Crystals of space group Pnma: mean nearest-neighbour distance and minimum direct gap

The table below lists the mean nearest-neighbour distance and minimum direct gap of 9 crystals of space group Pnma, and every value in it was calculated with r2SCAN in the unnamed code.

| crystal | mean nearest-neighbour distance (Å) | minimum direct gap (eV) |
|---|---|---|
| NaCdSb | 2.997 | 0.431 |
| TlAgS | 2.723 | 0.644 |
| TlAgSe | 2.863 | 0.921 |
| As2Se3 | 2.418 | 1.001 |
| BaSi2 | 2.732 | 1.146 |
| Sb2Se3 | 2.632 | 1.213 |
| Bi2Se3 | 2.766 | 1.282 |
| GaHO2 | 1.399 | 4.381 |
| Ba2GeO4 | 2.003 | 5.000 |

Of all the crystals listed, NaCdSb has the largest mean nearest-neighbour distance (2.997 Å) and GaHO2 the smallest (1.399 Å). In most cases, the crystal with the larger minimum direct gap of a pair is also the one whose mean nearest-neighbour distance is smaller, so one property tends to fall as the other rises. An exception can be found in Bi2Se3 and As2Se3. With 1.282 eV, Bi2Se3 has a larger minimum direct gap than As2Se3 with 1.001 eV, yet its mean nearest-neighbour distance (2.766 Å) is larger than the mean nearest-neighbour distance of As2Se3 (2.418 Å).